Using GPAW and GLLB-SC, the band gaps were calculated for 14 crystals that contain selenium. The results are tabulated below. The crystal structures used here had previously been relaxed with rev-vdW-DF2. The mean atomic mass is not a calculated result but follows directly from the chemical formula.

| crystal | band gap (eV) | mean atomic mass (u) |
|---|---|---|
| Mo4Te5Se3 (P3m1) | 0.2 | 104.89 |
| MoTeSe (P3m1) | 0.3 | 100.84 |
| Ge2Sb4Te7Se (Cm) | 0.4 | 114.61 |
| Pb4TeSe2S (Pmm2) | 0.6 | 143.30 |
| SnSe (Cmcm) | 0.6 | 98.84 |
| WMo3Te5Se3 (P3m1) | 0.7 | 112.22 |
| GeSe (R3m) | 0.7 | 75.80 |
| Sn2SeS (Amm2) | 0.8 | 87.11 |
| W4Te7Se (P3m1) | 0.9 | 142.29 |
| MoTeSe (Cm) | 1.0 | 100.84 |
| ScGe2SbSe5 (P3m1) | 1.0 | 78.54 |
| HgPbSeS (R3m) | 1.0 | 129.71 |
| Ge3SnSe4 (Pm) | 1.1 | 81.56 |
| W2Te3Se (C2/m) | 1.2 | 138.24 |

The band gaps and mean atomic masses listed here do not follow each other in any evident way. Of all entries, W2Te3Se shows the largest band gap (1.2 eV). At the other end stands Mo4Te5Se3, with 0.2 eV.